The table below collects the density, mean nearest-neighbour distance and minimum direct gap of 12 elemental crystals, all of which were calculated at the rev-vdW-DF2 level with VASP.

```
crystal  structure  density (g/cm³)  mean nearest-neighbour distance (Å)  minimum direct gap (eV)
H             Cmmm             0.12                               0.7499                     8.68
H         P6_3/mmc             0.14                               0.7506                     8.54
H             Cmce             0.14                               0.7511                     9.73
N             Pa-3             1.12                               1.1106                     7.13
N         P4_2/mnm             1.14                               1.1108                     6.90
O             Cmcm             2.19                               1.2318                     1.08
S           C222_1             2.21                               1.9703                     1.86
Se          C222_1             4.62                               2.3056                     1.26
Si        P6_3/mmc             2.30                               2.3575                     1.04
Si         diamond             2.30                               2.3621                     2.59
Se             R-3             5.05                               2.4454                     0.99
Ge        P4_32_12             5.65                               2.5280                     0.22
```

H (Cmmm) has the lowest density in the table, 0.12 g/cm³, whereas that of Ge, 5.65 g/cm³, is the highest. Taken together, the entries show the mean nearest-neighbour distance growing with the density in most cases, so that a higher density mostly goes with a larger mean nearest-neighbour distance. A counterexample is provided by Se (C222_1), whose density is higher than that of Si (diamond) (4.62 g/cm³ against 2.30 g/cm³) while its mean nearest-neighbour distance is smaller (2.3056 Å against 2.3621 Å). Averaged over the 3 crystals that contain hydrogen, the density is 0.13 g/cm³, while the other crystals average 2.95 g/cm³.